## Computed formation energy, density of states near the Fermi level and volume per atom across crystals that contain niobium

Below you'll find formation energy, density of states near the Fermi level and volume per atom of 10 crystals that contain niobium, as calculated with PBEsol in Quantum ESPRESSO. Unlike the other columns, the mean atomic mass follows from the formula alone.

```
crystal    structure  mean atomic mass (u)  formation energy (eV/atom)  DOS within 0.2 eV of the Fermi level (states/eV per atom)  volume per atom (Å³)
Nb6InSn         Pm-3                 98.87                     -0.1169                                                        1.5                18.147
NbCrSi         P-62m                 57.66                     -0.5492                                                        0.5                13.684
Hf2Nb2VC5        R3m                 65.38                     -0.7318                                                        0.3                11.019
Nb4C3N         Pm-3m                 52.71                     -0.7913                                                        0.4                10.859
NbBrN         Pmn2_1                 62.27                     -0.9294                                                        0.4                22.113
TiNb2CN2       P-3m1                 45.62                     -1.2728                                                        0.4                10.289
Ta2Nb2VN5      P-6m2                 66.87                     -1.3400                                                        0.1                10.226
HfNb2VN4       P-6m2                 58.91                     -1.4151                                                        0.3                10.156
HfNb2N3        P-3m1                 67.72                     -1.4613                                                        0.4                10.774
NbSO            Cmmm                 46.99                     -1.7344                                                        0.5                15.156
```

Crystals with a larger volume per atom mostly have a higher density of states near the Fermi level as well, though not in every case. Against the tendency, Hf2Nb2VC5 and TiNb2CN2 stand the other way round in density of states near the Fermi level: Hf2Nb2VC5 has the larger volume per atom (11.019 Å³ vs. 10.289 Å³), but a density of states near the Fermi level of 0.3 states/eV per atom, which is lower than 0.4 states/eV per atom. If you take the 3 crystals that contain vanadium, their volume per atom averages 10.467 Å³, while the rest come to 14.432 Å³. For HfNb2VN4 the volume per atom is 10.156 Å³, the smallest in the set, whereas NbBrN reaches 22.113 Å³, the largest.